### Crystals that contain iron compared by density and net spin moment per atom

The rows hold 12 crystals that contain iron. Their density and net spin moment per atom are calculated values, obtained with OFR2 in VASP.

| crystal | structure | density (g/cm³) | net moment per atom (μB) |
|---|---|---|---|
| Ba2Al3FeO8 | P3 | 4.254 | 0.36 |
| InFe | P6/mmm | 7.989 | 1.02 |
| FeSb | P6/mmm | 8.199 | 1.17 |
| FeSn | P6/mmm | 8.297 | 1.01 |
| MnFe3 | Fm-3m | 8.538 | 1.83 |
| MnFe | CsCl type | 8.540 | 1.54 |
| FeCo | CsCl type | 8.628 | 2.28 |
| Fe3Sn | Cu3Au type | 8.898 | 1.77 |
| Fe2Ni2Pd5Si | P4/mmm | 9.987 | 0.87 |
| FePd3 | P4/mmm | 11.074 | 0.00 |
| Fe3Pt | Cu3Au type | 11.939 | 2.16 |
| FePt3 | P4/mmm | 18.475 | 0.00 |

Across these rows, net spin moment per atom and density vary without a clear pattern.